Below are the band gap and ionisation energy of 14 single layers. All values were calculated at the r2SCAN+rVV10 level with VASP. Before these calculations, the structures were relaxed with a different method, PBEsol.

```
crystal      band gap (eV)  ionisation energy (eV)
PbO                   3.04                    4.87
TaNbSe2S2I4           1.61                    5.30
ZrHf2Ti2S10           0.87                    6.40
Mn2AsPO6              1.90                    4.90
GaSe                  2.61                    6.14
InS                   2.36                    5.99
CdCl2                 4.75                    8.31
CoPS4                 1.14                    6.04
PbSe                  1.55                    4.52
ZrSe2                 0.68                    5.86
CdSe                  0.74                    5.29
Bi2Se3                1.20                    6.19
CrPS4                 1.25                    6.09
HfSe2                 0.83                    5.79
```

Of the crystals listed, CdCl2 has the highest ionisation energy, at 8.31 eV, while PbSe has the lowest, at 4.52 eV. I see no clear relation between the band gap and the ionisation energy in this table.